## Computed formation energy and density for a set of crystals that contain selenium

Calculations with PBEsol in VASP 6.6.1 give the formation energy and density of the 13 crystals that contain selenium listed below.

```
crystal	structure	formation energy (eV/atom)	density (g/cm³)
Mg2Cd2HgSe5	R3m	-0.74	5.2
Ge4TeSe3	R3m	-0.19	5.9
MnCd4Se5	R3m	-0.49	5.4
SnPb2Se2S	Immm	-0.50	7.5
Zn4Te3Se	Pm-3m	-0.19	6.9
MgBeSe2	R-3m	-0.75	4.6
CsCu4Se3	P4/mmm	-0.37	6.4
Mg2CrSeO8	Amm2	-1.86	3.5
Sb4Te5Se	Cm	-0.14	6.5
Mg5HgTeSe5	P3m1	-0.97	4.2
Hg5Te4Se	Cm	-0.15	7.9
MnZnSe2	P-6m2	-0.31	5.1
Cd3TeSeS	I4mm	-0.38	6.8
```

Of all entries, Sb4Te5Se shows the highest formation energy and Mg2CrSeO8 the lowest formation energy. In general, the density is higher where the formation energy is higher, though not in every case.

The tendency does not hold for Ge4TeSe3 and SnPb2Se2S. The formation energy of Ge4TeSe3 is higher (-0.19 eV/atom against -0.50 eV/atom), but its density is lower (5.9 g/cm³ against 7.5 g/cm³). For the formation energy, the mean is -1.08 eV/atom over the 4 crystals that contain magnesium and -0.30 eV/atom over all others.